# Table of change in volume per atom, density of states near the Fermi level and distance to the site's neighbours for point defects in crystals that contain oxygen

The table lists change in volume per atom, density of states near the Fermi level and distance to the site's neighbours for 9 point defects in crystals that contain oxygen, calculated at the LDA level with Quantum ESPRESSO.

```
crystal    crystal structure                      defect  change in volume (%)  DOS within 0.4 eV of the Fermi level (states/eV per atom)  mean distance to neighbours (Å)
VO2                 P4_2/mnm  Cl-doped, cell of 24 atoms                   4.1                                                      0.666                           2.2995
TiMnIn2O6              P-6m2  Pb-doped, cell of 30 atoms                   2.2                                                      0.215                           2.4869
BaNbO3              P6_3/mmc  Cs-doped, cell of 30 atoms                   1.4                                                      0.242                           2.9518
Ti2O3                   R-3c                     16.7% F                   1.2                                                      0.435                           2.2055
TiNbPb2O6             P4/mmm  Ta-doped, cell of 40 atoms                   1.1                                                      0.282                           1.9757
Nb4O5               P4_2/nmc                       10% N                  -0.3                                                      0.351                           2.0910
CdO                rock salt  Cr-doped, cell of 32 atoms                  -1.0                                                      0.059                           2.0258
CuO                 P4_2/mmc                       25% N                  -1.5                                                      0.447                           1.8666
Na2TaZnO4              P-6m2                       25% N                  -5.3                                                      0.079                           2.0207
```

Where the distance to the site's neighbours is larger, the change in volume per atom is mostly larger too. The tendency does not hold for Cs-doped BaNbO3 and Cl-doped VO2. With a larger distance to the site's neighbours (2.9518 Å against 2.2995 Å), Cs-doped BaNbO3 still has a smaller change in volume per atom (1.4 % against 4.1 %).